This table gives the bulk modulus, estimated Vickers hardness and elastic constant C33 of 12 crystals of space group P3m1 as calculated with PBE in GPAW. Unlike the other columns, the mean atomic mass needs no calculation. It is fixed by the chemical formula.

<table>
<tr><th>crystal</th><th>bulk modulus (GPa)</th><th>estimated Vickers hardness (GPa)</th><th>mean atomic mass (u)</th><th>C33 (GPa)</th></tr>
<tr><td>GaB2P3</td><td>115.5</td><td>13</td><td>31</td><td>304.0</td></tr>
<tr><td>Al2AsP</td><td>74.5</td><td>6</td><td>40</td><td>154.0</td></tr>
<tr><td>Ga2BP3</td><td>93.2</td><td>9</td><td>41</td><td>225.1</td></tr>
<tr><td>InAlN2</td><td>152.5</td><td>11</td><td>42</td><td>317.2</td></tr>
<tr><td>Al3As2P</td><td>72.8</td><td>6</td><td>44</td><td>145.2</td></tr>
<tr><td>Si7Ge5</td><td>77.1</td><td>8</td><td>47</td><td>183.0</td></tr>
<tr><td>AlBSbAs</td><td>76.9</td><td>8</td><td>59</td><td>195.1</td></tr>
<tr><td>GaB2SbAs2</td><td>87.8</td><td>10</td><td>60</td><td>214.1</td></tr>
<tr><td>Al2SbAs</td><td>56.4</td><td>5</td><td>63</td><td>121.3</td></tr>
<tr><td>Al3Sb2As</td><td>54.0</td><td>5</td><td>67</td><td>109.4</td></tr>
<tr><td>AlInAs2</td><td>57.4</td><td>5</td><td>73</td><td>120.6</td></tr>
<tr><td>GaInSbAs</td><td>47.5</td><td>4</td><td>95</td><td>102.4</td></tr>
</table>

In the bulk modulus column, the top value is found for InAlN2 and the bottom value for GaInSbAs, 152.5 GPa and 47.5 GPa respectively. Crystals with a higher bulk modulus tend to have a higher elastic constant C33 as well. Compare Si7Ge5 with AlBSbAs: although Si7Ge5 has the higher bulk modulus, 77.1 GPa as opposed to 76.9 GPa, its elastic constant C33 (183.0 GPa) is lower than that of AlBSbAs (195.1 GPa). For the 8 crystals that contain arsenic, the bulk modulus averages 65.9 GPa. The others average 109.6 GPa.